## Computed substitution energy and change in volume per atom for point defects in crystals that contain phosphorus

The table lists the substitution energy and change in volume per atom of 15 point defects in crystals that contain phosphorus, all calculated with PBEsol in the unnamed code.

```
crystal,crystal structure,defect,substitution energy (eV),change in volume (%)
Al3B2AsP4,R3m,"Si-doped, cell of 40 atoms",0.63,-0.28
CdGeP2,I-42d,"Si-doped, cell of 32 atoms",1.37,0.46
Cu2AgPS4,Pmn2_1,"Sb-doped, cell of 32 atoms",1.97,2.67
Cu3PSe4,Pmn2_1,"Si-doped, cell of 32 atoms",-1.17,0.06
SrPt3P,P4/nmm,"Al-doped, cell of 30 atoms",0.05,0.20
Ga3InP4,Amm2,"Mg-doped, cell of 32 atoms",0.25,-0.50
B2PN,P3m1,"Si-doped, cell of 36 atoms",1.50,-0.14
In4CdP4S,R3m,"Al-doped, cell of 40 atoms",-0.65,-1.13
BaLiP,P-62m,"Ge-doped, cell of 27 atoms",1.82,0.92
Al5In3P8,Cm,"Ga-doped, cell of 32 atoms",0.38,-0.07
Ga3In3As5P,R3,"Cd-doped, cell of 48 atoms",0.71,-0.53
CdSiP2,I-42d,"Zn-doped, cell of 32 atoms",1.76,0.62
Al3Sb2P,Imm2,"Sn-doped, cell of 30 atoms",1.02,1.67
Nb4As3P,Cm,"Sb-doped, cell of 48 atoms",2.31,1.32
Cu2PS4,I-42m,"As-doped, cell of 56 atoms",0.97,0.40
```

Of all entries, Sb-doped Cu2AgPS4 shows the largest change in volume per atom and Al-doped In4CdP4S the smallest, with 2.67 % and -1.13 % respectively. In general, a larger change in volume per atom goes with a higher substitution energy in this table. With a change in volume per atom of 0.06 %, Si-doped Cu3PSe4 exceeds Cd-doped Ga3In3As5P (-0.53 %) in this respect, yet the substitution energy of Si-doped Cu3PSe4, -1.17 eV, is lower than that of Cd-doped Ga3In3As5P, 0.71 eV. On average, the change in volume per atom is -0.56 % for the 4 crystals that contain indium and 0.72 % for the rest.

For the defects, which are neutral, the energies assume that atoms are exchanged with the pure elements.